The numbers below are calculated, not measured: defect formation energy and maximum shift of a host atom for 7 silver interstitials, obtained with PET-OMat-S in UPET 0.3.1.

| crystal | crystal structure | defect | defect formation energy (eV) | max. shift of a host atom (Å) |
|---|---|---|---|---|
| GaInAg9Bi | P3m1 | Ag interstitial, cell of 37 atoms | 0.689 | 2.521 |
| LiAg3 | P6_3/mmc | Ag interstitial, +3% biaxial strain in the (0001) plane, cell of 25 atoms | 1.516 | 2.515 |
| InAg3 | Cmmm | Ag interstitial, +0.5% biaxial strain in the (110) plane, cell of 33 atoms | 1.889 | 1.253 |
| Ag3Sb | Pmmn | Ag interstitial, cell of 33 atoms | 1.845 | 1.198 |
| Cu7AgO4 | P2/m | Ag interstitial, cell of 25 atoms | 1.665 | 1.057 |
| Ag | hcp | Ag interstitial, −0.75% biaxial strain in the (0001) plane, cell of 37 atoms | 3.241 | 0.941 |
| AgP2 | P2_1/c | Ag interstitial, cell of 25 atoms | 1.862 | 0.785 |

The largest maximum shift of a host atom in the table belongs to the Ag interstitial in GaInAg9Bi (2.521 Å). The smallest belongs to the Ag interstitial in AgP2 (0.785 Å). There is a general tendency for the maximum shift of a host atom to be smaller when the defect formation energy is higher, but it is a tendency, not a strict rule. The Ag interstitial in InAg3 and the Ag interstitial in Cu7AgO4 go against the trend. The defect formation energy is higher for the Ag interstitial in InAg3 (1.889 eV versus 1.665 eV), but the maximum shift of a host atom of the Ag interstitial in InAg3 (1.253 Å) is larger than that of the Ag interstitial in Cu7AgO4 (1.057 Å). All defects here are neutral. Their energies refer to atoms exchanged with the pure elements.